## How crystals that contain oxygen compare in minimum direct gaps

None of the numbers below were measured. The minimum direct gaps of these 14 crystals that contain oxygen were calculated with vdW-DF-cx in SIESTA. The atomic positions and cell shapes come from an earlier relaxation with PBEsol. The mean atomic mass is simply worked out from the formula, not calculated like the other properties.

| crystal | structure | mean atomic mass (u) | minimum direct gap (eV) |
|---|---|---|---|
| ZrHfO4 | I4_1/a | 55.62 | 4.2 |
| CO2 | P4_12_12 | 14.67 | 6.6 |
| Y2SO2 | P-3m1 | 48.37 | 3.3 |
| ZrO2 | Pbca | 41.07 | 3.7 |
| La2O3 | P-3m1 | 65.16 | 3.9 |
| Ga2O3 | Pbcn | 37.49 | 2.6 |
| CaZr3Pb2O9 | Amm2 | 58.14 | 3.4 |
| ZrO2 | P4_2/nmc | 41.07 | 4.1 |
| HfO2 | Pca2_1 | 70.16 | 4.5 |
| TiO2 | Pbca | 26.62 | 2.3 |
| Al2O3 | Pbcn | 20.39 | 5.6 |
| In2O3 | Pbcn | 55.53 | 0.9 |
| HfO2 | P2_1/c | 70.16 | 4.0 |
| BaCaTi2O6 | P4/mmm | 36.91 | 2.1 |

No crystal in the table exceeds the minimum direct gap of CO2, at 6.6 eV, and none falls below that of In2O3, at 0.9 eV. In this set, the mean atomic mass does not follow the minimum direct gap in any obvious way. The series Al2O3 5.6 eV, Ga2O3 2.6 eV, In2O3 0.9 eV changes just one element, moving down a group, and the minimum direct gap decreases at every step.